The table lists 11 crystals that contain phosphorus with their bulk modulus, longitudinal speed of sound and Young's modulus, calculated with PBEsol in VASP.

```
crystal,bulk modulus (GPa),longitudinal speed of sound (km/s),Young's modulus (GPa)
TaNbP4 (Cm),171.87,6.8,281.6
AlB2P3 (I-4m2),131.37,9.6,223.5
InB2P3 (I-4m2),119.77,7.2,179.7
AlGa4AsP4 (R3m),82.23,6.0,123.8
La4PSe3 (Pm-3m),79.52,4.6,105.3
Ga4Sb2AsP (P-42m),61.58,4.6,92.6
Ga3In2As4P (R3m),64.58,4.6,89.7
MgAs3P (Pc),51.04,4.6,71.2
GaSb3P4 (Cm),39.28,3.8,69.3
Pb3BPO3 (P6_3/mmc),52.04,3.2,62.7
CsTlP2S6 (Imm2),10.22,2.2,14.3
```

- The longitudinal speed of sound ranges from 2.2 km/s for CsTlP2S6 to 9.6 km/s for AlB2P3.
- Crystals with a higher longitudinal speed of sound mostly have a higher Young's modulus as well.
- The tendency does not hold for AlB2P3 and TaNbP4. Although AlB2P3 has the higher longitudinal speed of sound, 9.6 km/s compared with 6.8 km/s, its Young's modulus of 223.5 GPa is lower than the 281.6 GPa of TaNbP4.
- A mean longitudinal speed of sound of 6.7 km/s holds for the 3 crystals that contain boron, against 4.6 km/s for the rest.